**Calculated maximum zone-centre phonon frequency without LO shift, formation energy and mean nearest-neighbour distance of crystals of space group P3m1**

Using PET-OMat-S calculations run in UPET, the maximum zone-centre phonon frequency without LO shift, formation energy and mean nearest-neighbour distance were determined for 11 crystals of space group P3m1. The results are shown below. The mean atomic mass given in the table is not a calculated result but follows directly from the chemical formula.

| crystal | max. phonon at Γ, no LO shift (cm⁻¹) | mean atomic mass (u) | formation energy (eV/atom) | mean nearest-neighbour distance (Å) |
|---|---|---|---|---|
| Al4GaP7N12 | 1008 | 23 | −0.06 | 1.7822 |
| TaCr3CN3 | 703 | 49 | −0.48 | 2.0650 |
| TiTaCrN3 | 547 | 54 | −1.05 | 2.1122 |
| HfTaAlN3 | 642 | 71 | −1.25 | 2.1329 |
| ZrVSnC | 704 | 68 | 0.77 | 2.1891 |
| Zn4Be4SeS7 | 600 | 38 | −0.86 | 2.2029 |
| TiSnPb3C3 | 601 | 103 | 1.10 | 2.3196 |
| InB2Sb3 | 593 | 84 | 0.39 | 2.4118 |
| Zn2Pb2SeS3 | 292 | 90 | −0.54 | 2.5618 |
| Cd6Te2SeS3 | 270 | 92 | −0.55 | 2.6373 |
| LaInS3 | 266 | 70 | −1.23 | 2.7249 |

In these crystals, a larger mean nearest-neighbour distance generally goes along with a lower maximum zone-centre phonon frequency without LO shift. Comparing TiSnPb3C3 with TiTaCrN3 shows a departure from the tendency: TiSnPb3C3 has the larger mean nearest-neighbour distance (2.3196 Å versus 2.1122 Å) but the higher maximum zone-centre phonon frequency without LO shift (601 cm⁻¹ versus 547 cm⁻¹). Among all entries, the highest maximum zone-centre phonon frequency without LO shift is found for Al4GaP7N12 and the lowest maximum zone-centre phonon frequency without LO shift for LaInS3, with values of 1008 cm⁻¹ and 266 cm⁻¹ respectively.